For this report I calculated the minimum direct gap and ionisation energy of 13 films with (100) faces with PBE, using SIESTA 5.4.2, and the results are collected in the table. For the geometry of each crystal I used structures relaxed earlier with PBEsol.

<table>
<tr><th>crystal</th><th>crystal structure</th><th>film</th><th>minimum direct gap (eV)</th><th>ionisation energy (eV)</th></tr>
<tr><td>NbBiTe4(100)</td><td>Pmn2_1</td><td>7.6 Å</td><td>0.44</td><td>4.7</td></tr>
<tr><td>Sc3Al2N5(100)</td><td>C2/m</td><td>17.6 Å</td><td>0.95</td><td>3.7</td></tr>
<tr><td>NaScZn4N4(100)</td><td>P2/m</td><td>11.5 Å</td><td>1.02</td><td>3.2</td></tr>
<tr><td>Si3Ge2(100)</td><td>C2/m</td><td>9.8 Å, H-capped</td><td>1.09</td><td>4.4</td></tr>
<tr><td>SnPb4Se5(100)</td><td>I4/mmm</td><td>4.3 Å</td><td>1.43</td><td>4.5</td></tr>
<tr><td>LiBeAs(100)</td><td>P4/nmm</td><td>14.9 Å</td><td>1.68</td><td>4.1</td></tr>
<tr><td>SrCaTi2O6(100)</td><td>I-42m</td><td>10.8 Å</td><td>2.63</td><td>6.1</td></tr>
<tr><td>Sr2ZrTiO6(100)</td><td>I4/m</td><td>5.6 Å</td><td>3.62</td><td>5.0</td></tr>
<tr><td>BaSrHf2O6(100)</td><td>I-42m</td><td>8.7 Å</td><td>3.77</td><td>5.5</td></tr>
<tr><td>LaScO3(100)</td><td>Pnma</td><td>5.8 Å</td><td>3.78</td><td>5.2</td></tr>
<tr><td>Sc2O3(100)</td><td>C2/m</td><td>5.6 Å</td><td>3.84</td><td>6.2</td></tr>
<tr><td>SrHfO3(100)</td><td>I4/mcm</td><td>11.4 Å</td><td>4.13</td><td>5.7</td></tr>
<tr><td>NaMgF3(100)</td><td>Pnma</td><td>8.2 Å</td><td>5.92</td><td>7.8</td></tr>
</table>

The minimum direct gap ranges from 0.44 eV for NbBiTe4(100) to 5.92 eV for NaMgF3(100). There is a rough trend in the table. The crystals with a higher ionisation energy usually also have a larger minimum direct gap. I noticed at least one case that does not fit. With 4.7 eV, the ionisation energy of NbBiTe4(100) is higher than the 4.1 eV of LiBeAs(100), but the minimum direct gap of NbBiTe4(100) is smaller, at 0.44 eV against 1.68 eV. I split the table into the 6 crystals that contain oxygen and the rest. The first group has a mean minimum direct gap of 3.63 eV, the second one of 1.79 eV.